The following 18 crystals of space group R3m were calculated with PBE in VASP, and the table reports their density of states near the Fermi level, net spin moment per atom and degree of spin polarisation near the Fermi level. The mean atomic mass requires no calculation beyond the chemical formula of each crystal.

| crystal | DOS within 0.2 eV of the Fermi level (states/eV per atom) | mean atomic mass (u) | net moment per atom (μB) | degree of spin polarisation (%) |
|---|---|---|---|---|
| Mn2NiAuBi2 | 0.24 | 130.6 | 1.5 | 46 |
| Fe3CoN | 1.14 | 48.1 | 1.4 | 38 |
| Fe3SiSn | 0.67 | 62.9 | 1.1 | 10 |
| LuCrFeO4 | 0.59 | 49.5 | 1.1 | 55 |
| Co3Ni2Pd2 | 1.33 | 72.4 | 1.0 | 73 |
| CrCdTe2 | 0.53 | 104.9 | 1.0 | 100 |
| LiMnO2 | 0.69 | 23.5 | 1.0 | 81 |
| Co3Ni2Pt3 | 1.23 | 109.9 | 0.9 | 66 |
| Fe2PBr | 1.08 | 55.6 | 0.8 | 69 |
| CrNiTe2 | 0.79 | 91.5 | 0.7 | 50 |
| Nb3Mn3Al2 | 0.86 | 62.2 | 0.6 | 11 |
| LuCoNiO4 | 0.55 | 50.9 | 0.5 | 80 |
| Ti2Cr2MoN5 | 0.35 | 36.6 | 0.4 | 27 |
| Co3Cu3Sn2 | 1.05 | 75.6 | 0.4 | 61 |
| Ni2Pd2Pt3 | 1.62 | 130.8 | 0.4 | 46 |
| Mg2CoGeO4 | 0.37 | 30.5 | 0.4 | 100 |
| VSi4C5 | 0.21 | 22.3 | 0.1 | 23 |
| AlNiCu3 | 0.54 | 55.3 | 0.1 | 19 |

Within this table, knowing the mean atomic mass of a crystal gives little indication of its net spin moment per atom. Mn2NiAuBi2 and Ni2Pd2Pt3 have nearly the same mean atomic mass (130.6 u and 130.8 u) but clearly different net spin moments per atom (1.5 μB and 0.4 μB). Splitting the table by whether the crystals contain iron gives mean net spin moments per atom of 1.1 μB for those 4 and 0.6 μB for the rest. It should be kept in mind that these calculations do not establish whether each crystal can be made. Some of the crystals exist only on paper.